The table listed the mean nearest-neighbour distances of 10 crystals that contain barium, calculated with PET-OMat-S in UPET. The mean atomic mass came from the formula alone and needed no calculation.

```
crystal,structure,mean nearest-neighbour distance (Å),mean atomic mass (u)
BaSrTi2O6,Cm,2.051,41.7
BaScSiH,P-6m2,2.538,52.8
Ba2ZrRuO6,P4/mmm,2.219,56.3
BaZr2PbO6,Amm2,2.195,62.3
BaSrTa2O6,P4/mmm,2.208,68.3
Ba2SrO3,Cmcm,2.661,68.4
BaNi2SiGe,I4mm,2.534,71.1
Ba2TaBiO6,Fm-3m,2.253,76.1
KBaI3,P4/mbm,3.513,111.4
BaHgPbSe3,P-6,2.929,130.3
```

The table showed a tendency for crystals of larger mean nearest-neighbour distance to have a higher mean atomic mass. An exception was BaScSiH: its mean nearest-neighbour distance of 2.538 Å was larger than the 2.208 Å of BaSrTa2O6, yet its mean atomic mass, 52.8 u, was lower than that of BaSrTa2O6, 68.3 u. Of the crystals listed, KBaI3 had the largest mean nearest-neighbour distance, 3.513 Å, and BaSrTi2O6 had the smallest mean nearest-neighbour distance, 2.051 Å.